**Calculated values of substitution energy and maximum gap near the Fermi level for point defects in crystals that contain aluminium**

The table below lists the substitution energy and maximum gap near the Fermi level of 10 point defects in crystals that contain aluminium, which I calculated with PBEsol in Quantum ESPRESSO 7.5.

| crystal | crystal structure | defect | substitution energy (eV) | max. gap near the Fermi level (eV) |
|---|---|---|---|---|
| LiAlO2 | P4_12_12 | Na-doped, cell of 32 atoms | 1.031 | 4.466 |
| AlGaSbAs | R3m | Si-doped, cell of 28 atoms | 1.279 | 0.421 |
| Ga3AlN4 | P-43m | B-doped, cell of 32 atoms | 1.766 | 2.358 |
| YScAl2N4 | R-3m | S-doped, cell of 32 atoms | 1.814 | 0.384 |
| Al2GaP3 | Imm2 | Si-doped, cell of 30 atoms | 2.263 | 1.181 |
| LiAlS2 | R3m | Pb-doped, cell of 28 atoms | 2.296 | 1.687 |
| GaAlN2 | P3m1 | Sn-doped, cell of 32 atoms | 3.348 | 2.125 |
| AlGa4N5 | R3m | Cd-doped, cell of 40 atoms | 3.808 | 1.675 |
| AlGaO3 | – | Hg-doped, sheet, cell of 35 atoms | 5.161 | 1.709 |
| Al2O3 | R-3c | P-doped, cell of 40 atoms | 6.834 | 3.314 |

The maximum gap near the Fermi level and the substitution energy do not appear to be related in any clear way here. I find a mean substitution energy of 4.342 eV for the 3 crystals that contain oxygen, and 2.368 eV for the rest.

I treat all defects as neutral, and the reference for exchanged atoms is the pure elements.